**Calculated net spin moments per atom for crystals that contain chromium**

Using VASP at the r2SCAN level, we computed the net spin moments per atom of 7 crystals that contain chromium. The table collects these results. Before the calculations, all structures were relaxed with a different method, PBE+U. Unlike the other values, the mean atomic mass needs no calculation beyond the formula.

```json
[
  {"crystal": "Cr2SO4F2", "structure": "C2/c", "net moment per atom (μB)": 0.00, "mean atomic mass (u)": 26},
  {"crystal": "RbCrF4", "structure": "P4/mbm", "net moment per atom (μB)": 0.00, "mean atomic mass (u)": 36},
  {"crystal": "Ba3Mn2CrO9", "structure": "R3m", "net moment per atom (μB)": 0.13, "mean atomic mass (u)": 48},
  {"crystal": "CrPb4Bi3O13", "structure": "R3m", "net moment per atom (μB)": 0.14, "mean atomic mass (u)": 82},
  {"crystal": "Cr2Fe3O8", "structure": "Cmce", "net moment per atom (μB)": 0.77, "mean atomic mass (u)": 31},
  {"crystal": "CrNiO3", "structure": "R-3", "net moment per atom (μB)": 0.80, "mean atomic mass (u)": 32},
  {"crystal": "VCr2O5", "structure": "Cmcm", "net moment per atom (μB)": 0.88, "mean atomic mass (u)": 29}
]
```

In this table the net spin moment per atom and the mean atomic mass show no clear relation to each other.